Computed outward shift of the neighbours and maximum shift of a host atom for aluminium vacancies

Calculations with SevenNet-0+D3(BJ) in SevenNet 0.13.0 give the outward shift of the neighbours and maximum shift of a host atom of 11 aluminium vacancies, collected in the table.

```
crystal	crystal structure	defect	mean outward shift of neighbours (Å)	max. shift of a host atom (Å)
AlGa2N3	Imm2	Al vacancy, cell of 29 atoms	0.118	0.150
LiAlSe2	R-3m	Al vacancy, cell of 27 atoms	0.148	0.153
AlGaCu2O4	C2/m	Al vacancy, +2.4% biaxial strain in the (10-10) plane, cell of 31 atoms	0.159	0.172
La2CrAlO6	R-3	Al vacancy, cell of 39 atoms	0.152	0.174
AlGaO3	R32	Al vacancy, cell of 39 atoms	0.160	0.198
AlN	wurtzite	Al vacancy, cell of 35 atoms	0.136	0.308
Al5InAs6	P3m1	Al vacancy (site 3 of 5), cell of 47 atoms	-0.260	0.324
Al2GaSb3	P3m1	Al vacancy (site 1 of 2), cell of 23 atoms	-0.280	0.365
Al2GaP3	P3m1	Al vacancy (site 1 of 2), cell of 23 atoms	-0.307	0.375
Al2In3P5	Imm2	Al vacancy, cell of 29 atoms	-0.288	0.391
Al2CdS4	I-4	Al vacancy (site 1 of 2), cell of 34 atoms	-0.511	0.844
```

The outward shift of the neighbours spans from -0.511 Å for the Al vacancy in Al2CdS4 to 0.160 Å for the Al vacancy in AlGaO3. In most cases, the outward shift of the neighbours is smaller where the maximum shift of a host atom is larger. Compared with the Al vacancy in AlGa2N3, the Al vacancy in AlGaO3 has a larger maximum shift of a host atom, 0.198 Å against 0.150 Å, and nevertheless a larger outward shift of the neighbours, 0.160 Å against 0.118 Å. Averaged over the 3 crystals that contain oxygen, the outward shift of the neighbours is 0.157 Å. The remaining crystals average -0.155 Å.